Here we collect the maximum zone-centre phonon frequency without LO shift, mean nearest-neighbour distance and minimum optical phonon frequency of 12 crystals of space group Pm that contain oxygen. Every value was calculated with MACE-MPA-0, using MACE 0.3.16.

| crystal | max. phonon at Γ, no LO shift (cm⁻¹) | mean nearest-neighbour distance (Å) | min. optical phonon at Γ (cm⁻¹) |
|---|---|---|---|
| NbSi2GeO8 | 848.63 | 1.8600 | 138 |
| Al3InO6 | 903.73 | 1.8478 | 91 |
| YAl3O6 | 778.06 | 1.8609 | 88 |
| Mg3CdO4 | 544.94 | 2.0088 | 84 |
| LuYAl2O6 | 640.71 | 1.9393 | 78 |
| Zn2CdCuO4 | 483.89 | 2.0134 | 62 |
| Mg3CdHg4O8 | 564.61 | 2.0870 | 20 |
| HfTi2NbO8 | 690.56 | 1.9820 | -51 |
| TaBiAs2O10 | 822.69 | 1.8378 | -101 |
| TaBiSb2O10 | 850.61 | 1.9759 | -105 |
| TaNb2PO10 | 1241.05 | 1.7744 | -467 |
| TaBiP2O10 | 1189.37 | 1.7236 | -491 |

No crystal here goes above the mean nearest-neighbour distance of Mg3CdHg4O8, which is 2.0870 Å, or below that of TaBiP2O10, which is 1.7236 Å. If you sort the crystals by mean nearest-neighbour distance, the maximum zone-centre phonon frequency without LO shift generally falls as you go, if not at every single step.

TaBiSb2O10 goes against this: its mean nearest-neighbour distance is larger than that of YAl3O6 (1.9759 Å against 1.8609 Å), yet its maximum zone-centre phonon frequency without LO shift is higher (850.61 cm⁻¹ against 778.06 cm⁻¹). TaBiP2O10 1.7236 Å, TaBiAs2O10 1.8378 Å, TaBiSb2O10 1.9759 Å: along this series, where one element moves down its group, the mean nearest-neighbour distance rises at every step. If you see a negative frequency in this phonon table, read it as an imaginary frequency. It means the structure cannot stay stable in this form.